A table of density and volume per atom for crystals of four elements

We calculated the density and volume per atom of 10 crystals of four elements with PBE, using VASP 6.6.1. The results are shown in the table below. The mean atomic mass in the table comes from the formula of each crystal, not from the calculations.

| crystal | structure | density (g/cm³) | mean atomic mass (u) | volume per atom (Å³) |
|---|---|---|---|---|
| ScGaSI2 | P4/mmm | 4.53 | 80 | 29.37 |
| AlIn2Sb2As | Cmmm | 5.49 | 96 | 29.00 |
| ZnCd3Se3S | P4/mmm | 5.25 | 84 | 26.55 |
| ZnCd3Se2S2 | P1 | 4.93 | 78 | 26.30 |
| ZnCdSe4S2 | Cmmm | 4.65 | 70 | 24.90 |
| MgZn3Se3S | P3m1 | 4.32 | 61 | 23.53 |
| BeCdTeSe | P4/mmm | 5.80 | 82 | 23.48 |
| Ag2GeSe4C | I222 | 5.68 | 77 | 22.52 |
| GaInSeS4 | Imma | 4.16 | 56 | 22.35 |
| Al4BSbP2 | I-42m | 3.01 | 38 | 20.87 |

The crystal with the largest volume per atom is ScGaSI2 (29.37 Å³), and the one with the smallest volume per atom is Al4BSbP2 (20.87 Å³). Comparing any two crystals in the table, the one with the larger volume per atom will usually have the higher mean atomic mass too. This is a general pattern rather than a rule without exceptions. We can see an exception when we compare ScGaSI2 with ZnCd3Se3S. ScGaSI2 has the larger volume per atom (29.37 Å³ against 26.55 Å³), and yet its mean atomic mass of 80 u is lower than the 84 u of ZnCd3Se3S.